**Calculated volume per atom and density of crystals that contain tin**

The data set covers 6 crystals that contain tin. Their volume per atom and density are computed values, from PBE calculations run in VASP. Mean atomic mass depends only on the formula, so it is listed as given rather than computed. Volumes from PBE tend to be slightly too large, which makes the densities slightly too low.

```
crystal     structure  mean atomic mass (u)  volume per atom (Å³)  density (g/cm³)
SnCl            I-4m2                    77                 28.29              4.5
Ca2Sn2N            Pm                    66                 23.55              4.7
Mg3Sn3N        P4/mmm                    63                 21.17              5.0
Zn13Au4Sn3         P1                   100                 18.24              9.1
Sn2C3           Pn-3m                    55                 15.52              5.9
Sn2C3           P-4m2                    55                 13.62              6.7
```

At 28.29 Å³, the volume per atom of SnCl is the largest in the table, whereas that of Sn2C3 (P-4m2), at 13.62 Å³, is the smallest. On the whole, volume per atom and density move in opposite directions: where the volume per atom is larger, the density tends to be lower. One counter-example is Zn13Au4Sn3, whose volume per atom of 18.24 Å³ is larger than the 15.52 Å³ of Sn2C3 (Pn-3m). Even so, its density is higher, at 9.1 g/cm³ compared with 5.9 g/cm³. Although the atoms of Zn13Au4Sn3 take up more room than those of Sn2C3 (Pn-3m), their mean mass is higher (100 u against 55 u), and this is why Zn13Au4Sn3 has the higher density.